The gap between filled and empty levels and maximum shift of a host atom of point defects in crystals that contain cadmium

For 16 point defects in crystals that contain cadmium I calculated the gap between filled and empty levels and maximum shift of a host atom with PBEsol, using VASP, and the following table sets out the results.

```
crystal       crystal structure                                                     defect  gap between filled and empty levels (eV)  max. shift of a host atom (Å)
CdZnS2                     P3m1                          Li interstitial, cell of 37 atoms                                       0.0                          0.139
ZnCdSiO4             I2_12_12_1                               Cd vacancy, cell of 27 atoms                                       0.0                          0.158
Zn2CdSeS2                 I-4m2                               Cd vacancy, cell of 29 atoms                                       0.0                          0.171
Ba2SrCdSiGe4                 Cm       Ge vacancy (next to 1 Cd and 2 Ge), cell of 26 atoms                                       0.0                          0.236
BeCdSn2As4                I-42m                               Sn vacancy, cell of 31 atoms                                       0.0                          0.395
Zn3Cd2HgTe6                P3m1          Te-on-Zn antisite (site 1 of 3), cell of 36 atoms                                       0.3                          0.407
KCdCl3         cubic perovskite                               Cl vacancy, cell of 39 atoms                                       0.0                          0.429
CdPbSeS                     R3m                         S-on-Pb antisite, cell of 28 atoms                                       0.6                          0.463
Cd4SiGeO8                  P2/m          Si-on-Cd antisite (site 1 of 2), cell of 28 atoms                                       0.0                          0.508
Mg3CdF8                    P2/m                  F vacancy (site 4 of 4), cell of 23 atoms                                       0.0                          0.622
CdHg3Te4                    R3m                           H interstitial, cell of 33 atoms                                       0.0                          0.701
MgZnCdO3                 Cmc2_1  O vacancy (next to 1 Cd, 1 Mg and 2 Zn), cell of 23 atoms                                       1.0                          0.729
MgZn2CdO4                    Pm                           O interstitial, cell of 33 atoms                                       0.8                          0.836
Zn3Cd2Te4Se                 R3m                 Te vacancy (site 4 of 4), cell of 29 atoms                                       0.8                          1.054
MgCdS2                    I-42d                           S interstitial, cell of 33 atoms                                       1.5                          1.069
ZnCdHgTe3                  P3m1       Te vacancy (next to 3 Hg and 1 Zn), cell of 23 atoms                                       0.7                          1.364
```

- On the whole, crystals with a larger maximum shift of a host atom also have a larger gap between filled and empty levels, though the rule is not strict.
- Not every pair fits. For the H interstitial in CdHg3Te4 and the Te-on-Zn antisite in Zn3Cd2HgTe6 the maximum shift of a host atom is 0.701 Å and 0.407 Å, the gap between filled and empty levels 0.0 eV and 0.3 eV, so the H interstitial in CdHg3Te4 has the smaller gap between filled and empty levels in spite of its larger maximum shift of a host atom.
- With 1.054 Å and 1.069 Å, the Te vacancy in Zn3Cd2Te4Se and the S interstitial in MgCdS2 are almost equal in maximum shift of a host atom. Their gap between filled and empty levels, however, is 0.8 eV and 1.5 eV.